## Data on maximum zone-centre phonon frequency without LO shift, band gap and mean nearest-neighbour distance for crystals that contain gallium

Calculations with rev-vdW-DF2 in VASP 6.6.1 gave the maximum zone-centre phonon frequency without LO shift, band gap and mean nearest-neighbour distance shown here for 14 crystals that contain gallium.

```
crystal     structure  max. phonon at Γ, no LO shift (cm⁻¹)  band gap (eV)  mean nearest-neighbour distance (Å)
Ga4C            P-43m                                436.36           0.00                                2.055
Ga4As           P-43m                                238.99           0.00                                2.515
GaSb      zinc blende                                212.61           0.00                                2.673
BaGa2          P6/mmm                                192.99           0.00                                2.899
SrGa2          P6/mmm                                220.86           0.00                                2.811
MgGa2Se4         R-3m                                310.39           0.17                                2.435
GaInN2           P3m1                                633.48           0.23                                2.006
Ga2TeSe        P6_3mc                                282.91           0.32                                2.523
GaSe             C2/m                                289.70           0.51                                2.485
Ga2Cd2O5        P-3m1                                504.90           0.70                                2.133
GaN              Fmm2                                713.58           0.80                                1.856
Ga2SeS          P-6m2                                336.25           0.96                                2.415
GaN       zinc blende                                528.47           1.64                                1.959
MgGa2H8         P-3m1                               2019.89           3.57                                1.618
```

Crystals with a higher maximum zone-centre phonon frequency without LO shift tend to have a smaller mean nearest-neighbour distance. The tendency does not hold in every case. Compare SrGa2 and GaSb: the former has the higher maximum zone-centre phonon frequency without LO shift (220.86 cm⁻¹ against 212.61 cm⁻¹), but its mean nearest-neighbour distance is larger (2.811 Å against 2.673 Å). The maximum zone-centre phonon frequency without LO shift is highest for MgGa2H8 (2019.89 cm⁻¹) and lowest for BaGa2 (192.99 cm⁻¹).